### Effective hole mass, effective electron mass and minimum direct gap in a set of crystals of space group R3m

In the following table I have gathered the effective hole mass, effective electron mass and minimum direct gap of 14 crystals of space group R3m, which were obtained from rSCAN calculations carried out in VASP. All calculations were done on structures that had previously been relaxed with PBEsol.

```json
[
  {"crystal": "Pt4Te3SeS4", "hole mass (mₑ)": 1.1, "electron mass (mₑ)": 0.37, "minimum direct gap (eV)": 0.9},
  {"crystal": "Pb5Te2SeS2", "hole mass (mₑ)": 1.0, "electron mass (mₑ)": 0.66, "minimum direct gap (eV)": 1.4},
  {"crystal": "TiSi6C7", "hole mass (mₑ)": 0.8, "electron mass (mₑ)": 0.98, "minimum direct gap (eV)": 1.7},
  {"crystal": "Al3Ga4N7", "hole mass (mₑ)": 0.7, "electron mass (mₑ)": 0.24, "minimum direct gap (eV)": 2.9},
  {"crystal": "HfTiPb2O6", "hole mass (mₑ)": 0.6, "electron mass (mₑ)": 1.24, "minimum direct gap (eV)": 3.1},
  {"crystal": "Si7SnC8", "hole mass (mₑ)": 0.6, "electron mass (mₑ)": 0.45, "minimum direct gap (eV)": 2.6},
  {"crystal": "SiC", "hole mass (mₑ)": 0.6, "electron mass (mₑ)": 0.50, "minimum direct gap (eV)": 3.4},
  {"crystal": "Sr4GeTe4Se", "hole mass (mₑ)": 0.5, "electron mass (mₑ)": 0.29, "minimum direct gap (eV)": 1.3},
  {"crystal": "Ba4GeTe4Se", "hole mass (mₑ)": 0.5, "electron mass (mₑ)": 0.36, "minimum direct gap (eV)": 1.0},
  {"crystal": "Zn2SeS", "hole mass (mₑ)": 0.3, "electron mass (mₑ)": 0.17, "minimum direct gap (eV)": 2.1},
  {"crystal": "Cd2SeS", "hole mass (mₑ)": 0.3, "electron mass (mₑ)": 0.12, "minimum direct gap (eV)": 1.2},
  {"crystal": "Zn3Cd2Te5", "hole mass (mₑ)": 0.3, "electron mass (mₑ)": 0.11, "minimum direct gap (eV)": 1.3},
  {"crystal": "AlGaSbP", "hole mass (mₑ)": 0.2, "electron mass (mₑ)": 0.31, "minimum direct gap (eV)": 0.8},
  {"crystal": "Al3Ga4Sb7", "hole mass (mₑ)": 0.1, "electron mass (mₑ)": 0.05, "minimum direct gap (eV)": 0.7}
]
```

The effective electron mass and the effective hole mass appear to be linked, since a larger effective electron mass generally comes with a larger effective hole mass in this set. When HfTiPb2O6 and Pt4Te3SeS4 are compared, the tendency is reversed: HfTiPb2O6 has the larger effective electron mass, 1.24 mₑ against 0.37 mₑ, yet its effective hole mass is smaller, 0.6 mₑ against 1.1 mₑ. This is not the only exception, as the values for Ba4GeTe4Se and Al3Ga4N7 show too: at 0.36 mₑ, the effective electron mass of Ba4GeTe4Se is larger than the 0.24 mₑ of Al3Ga4N7, but the effective hole mass of Ba4GeTe4Se, 0.5 mₑ, is smaller than the 0.7 mₑ of Al3Ga4N7.